# Calculated density and mean nearest-neighbour distance for a set of crystals that contain zirconium

The following table presents the density and mean nearest-neighbour distance of 12 crystals that contain zirconium, as calculated with PET-MAD-S 1.6 using UPET. The mean atomic mass requires no calculation of the crystal, since it is fixed by the chemical formula.

```
crystal,structure,mean atomic mass (u),density (g/cm³),mean nearest-neighbour distance (Å)
ZrTiIr4,F-43m,151,15.38,2.7322
YZrHf2,P-6m2,134,9.05,3.1831
ZrAg,P4/nmm,100,8.22,2.9088
Zr4HfSe10,R-3m,89,6.60,2.6957
Zr4WSi5,R-3m,69,6.16,2.6298
KZrPBr2,P-6m2,64,3.39,2.7474
ZrTi2Pb3O9,Pmm2,64,7.80,2.0174
ZrHfTiRuN4,Pm,59,9.22,2.1525
Zr2HfTiS8,C2/m,55,4.06,2.4959
ZrHf3Si4C8,Cm,52,6.83,1.9567
ZrHf2TiO8,Amm2,52,7.92,1.9932
ScZrCu2Si4,P4mm,47,5.00,2.5319
```

Of all the entries, YZrHf2 shows the largest mean nearest-neighbour distance (3.1831 Å), while ZrHf3Si4C8 shows the smallest mean nearest-neighbour distance (1.9567 Å). In general, the mean atomic mass tends to be higher where the mean nearest-neighbour distance is larger. One deviation concerns ScZrCu2Si4 and ZrTi2Pb3O9. The mean nearest-neighbour distance is larger for ScZrCu2Si4, at 2.5319 Å against 2.0174 Å, but the mean atomic mass of ScZrCu2Si4, 47 u, is lower than that of ZrTi2Pb3O9, 64 u. Although the mean nearest-neighbour distance of ZrTiIr4 (2.7322 Å) is close to that of KZrPBr2 (2.7474 Å), the two crystals differ markedly in mean atomic mass: 151 u against 64 u.